For 9 crystals that contain silver, the volume per atom and maximum atomic spin moment were calculated with PBE+U in VASP 6.6.1 and are given in the table. The mean atomic mass is not a calculated result but follows from the formula.

| crystal | structure | mean atomic mass (u) | volume per atom (Å³) | max. spin moment of an atom (μB) |
|---|---|---|---|---|
| Cs2FeAg3O4 | Ibam | 71 | 20.44 | 4.14 |
| CrCu2AgO4 | C2/c | 44 | 12.93 | 1.97 |
| Rb2FeAgF6 | I4/mmm | 45 | 17.14 | 4.39 |
| GdIn6Ag6 | C2/m | 115 | 21.57 | 6.99 |
| VAg2OF5 | P3_1 | 42 | 14.72 | 0.00 |
| MnAgPO4 | P-1 | 37 | 13.08 | 4.64 |
| MnAg5F8 | P-1 | 53 | 16.47 | 3.88 |
| Cr3AgO6 | C2/m | 36 | 14.36 | 2.93 |
| CoAg2F4 | Pbam | 50 | 14.38 | 2.79 |

GdIn6Ag6 has the largest volume per atom of the table, 21.57 Å³, and CrCu2AgO4 the smallest, 12.93 Å³. Crystals with a higher mean atomic mass tend to have a larger volume per atom as well. This does not hold for CrCu2AgO4 and Cr3AgO6. The mean atomic mass of CrCu2AgO4 is higher, 44 u against 36 u, while its volume per atom is smaller, 12.93 Å³ against 14.36 Å³.